**Minimum optical phonon frequency, minimum direct gap and volume per atom of crystals that contain tin**

This record gives calculated minimum optical phonon frequency, minimum direct gap and volume per atom for 9 crystals that contain tin. The calculations were run in the unnamed code with PBE+D3(BJ).

```
crystal    structure  min. optical phonon at Γ (cm⁻¹)  minimum direct gap (eV)  volume per atom (Å³)
PtSnS4          P2/m                           100.72                     1.10                 20.07
SnPbO3          Cmcm                            46.95                     2.05                 14.21
PtSnSeS3        P3m1                            27.07                     1.31                 21.20
Mg2SiSnO6         R3                           193.75                     3.64                 10.06
BaSnF4        P4/nmm                            35.66                     3.59                 17.56
PtSnS4          C2/m                            94.73                     1.25                 20.48
ZnSnF6            Pm                            49.47                     1.89                 13.31
HfSnS4         P-3m1                            26.17                     1.62                 22.13
Sn2SeS3           Cm                            64.96                     1.19                 23.36
```

The largest volume per atom in the table belonged to Sn2SeS3, at 23.36 Å³, and the smallest to Mg2SiSnO6, at 10.06 Å³. In most cases, the crystals with the larger minimum direct gap showed the smaller volume per atom. Against the tendency, HfSnS4 shows a larger minimum direct gap than PtSnS4 (P2/m) (1.62 eV vs. 1.10 eV), while its volume per atom is larger (22.13 Å³ vs. 20.07 Å³). Similar minimum direct gap did not mean similar volume per atom here: Mg2SiSnO6 and BaSnF4 had 3.64 eV and 3.59 eV, but 10.06 Å³ and 17.56 Å³. The mean volume per atom was 21.45 Å³ among the 5 crystals that contain sulfur and 13.79 Å³ among the rest.